### Computed estimated Vickers hardness, Poisson's ratio and transverse speed of sound of selected crystals that contain aluminium

For 9 crystals that contain aluminium, the estimated Vickers hardness, Poisson's ratio and transverse speed of sound were calculated with PET-OMAD-S using UPET, and the results are given below.

| crystal | structure | estimated Vickers hardness (GPa) | Poisson's ratio | transverse speed of sound (km/s) |
|---|---|---|---|---|
| AlB4Sb2As3 | Imm2 | 11 | 0.21 | 3.675 |
| Al2GaB5N8 | Pm | 26 | 0.24 | 6.625 |
| AlN | R3m | 17 | 0.25 | 5.969 |
| Al3PN2 | Imm2 | 13 | 0.26 | 5.302 |
| AlGa4P5 | I-4 | 7 | 0.26 | 3.422 |
| Al5As2P3 | R3m | 6 | 0.28 | 3.670 |
| Al6Sb2AsP3 | P3m1 | 5 | 0.29 | 3.099 |
| AlIn4AsP4 | R3m | 5 | 0.30 | 2.578 |
| AlIn3As2P2 | R3m | 4 | 0.30 | 2.474 |

Crystals with a higher Poisson's ratio mostly have a lower estimated Vickers hardness. AlN and AlB4Sb2As3 break the pattern. The Poisson's ratio is 0.25 for AlN and 0.21 for AlB4Sb2As3, yet the estimated Vickers hardness of AlN, 17 GPa, is higher than the 11 GPa of AlB4Sb2As3. Grouping the crystals shows that the 6 which contain phosphorus reach a mean Poisson's ratio of 0.28, against 0.23 for the others.